## Point defects in crystals that contain silicon: change in volume per atom and maximum gap near the Fermi level

Calculations with SIESTA 5.4.2 at the WC level furnish the change in volume per atom and maximum gap near the Fermi level of the 6 point defects in crystals that contain silicon collected in the following table.

```
crystal     crystal structure                                               defect  change in volume (%)  max. gap near the Fermi level (eV)
SiO2                       C2                            B-doped, cell of 24 atoms               −10.181                                5.88
Si3N4                  P6_3/m                                              12.5% C                 2.837                                2.64
HfTi2SiO8                  Pm                                              12.5% F                 2.808                                2.59
La3Si2N3O4               Immm                                              12.5% F                 1.495                                0.93
SiC                    P6_3mc                                                25% B                −5.040                                0.43
SiGe                     Amm2  6.25% Sb, +1.5% biaxial strain in the (10-10) plane                 0.915                                0.21
```

Within this table, the change in volume per atom and the maximum gap near the Fermi level show no clear relation to one another. The extremes of change in volume per atom are found in Si3N4 with 12.5% C (2.837 %) and B-doped SiO2 (−10.181 %).